The table lists the volume per atom, formation energy, minimum direct gap and density of 10 crystals that contain tin, all calculated with r2SCAN+D3(BJ) in the unnamed code.

```
crystal	volume per atom (Å³)	formation energy (eV/atom)	minimum direct gap (eV)	density (g/cm³)
SnH22C16Br6N2F2 (P-1)	12.273	-0.38	2.5	2.426
Nb2Sn3S10 (C2/m)	22.448	-0.81	0.3	4.254
PtSnSe4 (P3m1)	24.096	-0.43	1.3	7.232
SnSiO4 (Cmmm)	9.783	-2.29	3.1	5.963
Sn4Se7S (Cm)	25.926	-0.46	1.1	5.656
Hf3SnO8 (Immm)	12.395	-3.31	3.5	8.732
CdSnO2 (P4mm)	16.654	-1.14	1.3	6.559
Sr2HfSnO6 (I4/m)	13.350	-3.13	5.1	7.071
Sn3Se4S2 (C2/m)	25.274	-0.49	1.4	5.374
Ti3SnO8 (Immm)	10.755	-2.96	2.2	5.022
```

The volume per atom ranges from 9.783 Å³ for SnSiO4 to 25.926 Å³ for Sn4Se7S. The volume per atom and the minimum direct gap tend to move in opposite directions: crystals with a larger volume per atom mostly show a smaller minimum direct gap. Compare Sr2HfSnO6 and Ti3SnO8. Although the volume per atom of Sr2HfSnO6 is larger (13.350 Å³ against 10.755 Å³), its minimum direct gap (5.1 eV) is larger than the 2.2 eV of Ti3SnO8.